Results for crystals that contain antimony: longitudinal speed of sound, elastic constant C44 and volume per atom

Here I collect 17 crystals that contain antimony together with their longitudinal speed of sound, elastic constant C44 and volume per atom. All values come from my own PET-OMAD-S calculations in UPET. Calculations of this kind leave open whether each of these crystals can be made. A few exist only on paper.

```
crystal         structure  longitudinal speed of sound (km/s)  C44 (GPa)  volume per atom (Å³)
B3SbAs2             I-4m2                                6.51     103.99                14.952
AlBSbP                R3m                                6.17      42.62                19.204
NbRuSb       half-Heusler                                5.22      59.85                19.122
NiSbS               P2_13                                5.14      54.07                16.766
Al2GaSbAs2          I-4m2                                4.82      42.34                24.844
Sr3SbN              Pm-3m                                4.72      41.52                27.013
Ga4SbAs2P           P-42m                                4.65      48.65                23.384
In4SbP3             P-43m                                4.29      36.28                27.504
Ga2In4Sb3P3          P3m1                                4.04      21.82                27.807
Ga3InSb3P             R3m                                4.00      23.44                27.612
Ga7Sb6As              R3m                                3.94      23.86                27.673
GaSb             wurtzite                                3.85      22.66                28.496
ZnInSbTe              R3m                                3.59      20.20                31.497
Ga4Bi2SbP           I-42m                                3.58      32.14                27.489
In3Sb2As             P3m1                                3.57      17.97                32.439
Ca6Sb3Br2Cl          P31m                                3.56       3.67                34.070
K3Cu3Sb2             R-3m                                2.88      13.11                27.006
```

The longitudinal speed of sound ranges from 2.88 km/s for K3Cu3Sb2 up to 6.51 km/s for B3SbAs2. If I compare two crystals from the table, the one with the higher elastic constant C44 more often than not has the higher longitudinal speed of sound.

Not every pair fits. For Ga4Bi2SbP and Ga2In4Sb3P3 the elastic constant C44 is 32.14 GPa and 21.82 GPa, the longitudinal speed of sound 3.58 km/s and 4.04 km/s, so Ga4Bi2SbP has the lower longitudinal speed of sound in spite of its higher elastic constant C44. Likewise, NiSbS has a higher elastic constant C44 than AlBSbP, at 54.07 GPa compared with 42.62 GPa, while its longitudinal speed of sound, 5.14 km/s, is lower than that of AlBSbP, which is 6.17 km/s.